## Table of distance to the site's neighbours and maximum gap near the Fermi level for point defects in crystals that contain oxygen

The distance to the site's neighbours and maximum gap near the Fermi level of 8 point defects in crystals that contain oxygen were calculated with PBE. The program was GPAW 26.7.0. The results are in the table.

<table>
<tr><th>crystal</th><th>crystal structure</th><th>defect</th><th>mean distance to neighbours (Å)</th><th>max. gap near the Fermi level (eV)</th></tr>
<tr><td>MgO</td><td>rock salt</td><td>12.5% F</td><td>2.2383</td><td>3.474</td></tr>
<tr><td>Al2O3</td><td>R-3</td><td>25% Ge</td><td>2.1490</td><td>3.283</td></tr>
<tr><td>BaSrTi2O6</td><td>P4mm</td><td>Hf-doped, cell of 30 atoms</td><td>2.0837</td><td>1.879</td></tr>
<tr><td>Ta2O5</td><td>Pmmn</td><td>10% F</td><td>1.9673</td><td>1.675</td></tr>
<tr><td>WTeO6</td><td>R-3</td><td>Mo-doped, +1% biaxial strain in the (0001) plane, cell of 32 atoms</td><td>1.9084</td><td>1.493</td></tr>
<tr><td>CdO</td><td>zinc blende</td><td>25% Y</td><td>2.1630</td><td>0.860</td></tr>
<tr><td>Cu2O</td><td>Pn-3m</td><td>25% N</td><td>1.8359</td><td>0.672</td></tr>
<tr><td>In2Ge2O7</td><td>C2/m</td><td>14.3% N</td><td>1.8301</td><td>0.608</td></tr>
</table>

Sort the crystals by distance to the site's neighbours. The maximum gap near the Fermi level then mostly grows as well. So a larger distance to the site's neighbours tends to mean a larger maximum gap near the Fermi level. Not every pair follows the trend. Take CdO with 25% Y and Hf-doped BaSrTi2O6, with a distance to the site's neighbours of 2.1630 Å and 2.0837 Å. The maximum gap near the Fermi level values are 0.860 eV and 1.879 eV. So the maximum gap near the Fermi level of CdO with 25% Y is smaller, against the trend.